Calculated degree of spin polarisation near the Fermi level and maximum atomic spin moment of crystals of space group I422

Below are degree of spin polarisation near the Fermi level and maximum atomic spin moment of 7 crystals of space group I422, all computed with PBE using GPAW.

```
crystal,degree of spin polarisation (%),max. spin moment of an atom (μB)
MnFeSn4,19,2.45
MnCoSn4,30,2.52
TiFeSb4,29,2.26
CoHgPb4,51,1.43
CoAuPb4,44,1.43
MnRuSn4,24,2.79
MnFeGe4,26,1.50
```

Crystals whose degree of spin polarisation near the Fermi level is higher tend to have a smaller maximum atomic spin moment. Compared with MnFeGe4, MnCoSn4 has a higher degree of spin polarisation near the Fermi level (30 %, 26 %) and still a larger maximum atomic spin moment (2.52 μB, 1.50 μB).